Density of states near the Fermi level, mean nearest-neighbour distance and formation energy across a set of crystals that contain oxygen

The table summarizes N12 results from VASP 6.6.1 for the density of states near the Fermi level, mean nearest-neighbour distance and formation energy of 8 crystals that contain oxygen.

```
crystal	structure	DOS within 0.2 eV of the Fermi level (states/eV per atom)	mean nearest-neighbour distance (Å)	formation energy (eV/atom)
Pb2SO	Pmma	0.037	2.6763	-0.5331
As2SeO2	I4/mmm	0.056	2.2669	-0.4754
BaGeO3	cubic perovskite	0.186	2.1106	-2.1310
Ba2LiRuO6	Fm-3m	0.587	2.0941	-1.8463
Sr2LiRuO6	I4/m	0.523	2.0273	-1.8102
BaCu3O4	Cmmm	0.323	2.0268	-1.0526
Ca2LiRuO6	I4/m	0.446	1.9834	-1.7870
BeCu3O4	P-43m	0.692	1.7450	-0.9256
```

Among these crystals, BeCu3O4 has the highest density of states near the Fermi level at 0.692 states/eV per atom, while Pb2SO has the lowest at 0.037 states/eV per atom. There is a general trend for the mean nearest-neighbour distance to be smaller where the density of states near the Fermi level is higher. Still, there are departures from the trend, such as Ba2LiRuO6 and BaCu3O4. Here Ba2LiRuO6 has the higher density of states near the Fermi level, at 0.587 states/eV per atom against 0.323 states/eV per atom, while its mean nearest-neighbour distance is larger, at 2.0941 Å against 2.0268 Å. On average, the density of states near the Fermi level comes to 0.519 states/eV per atom for the 3 crystals that contain ruthenium and to 0.259 states/eV per atom for the others.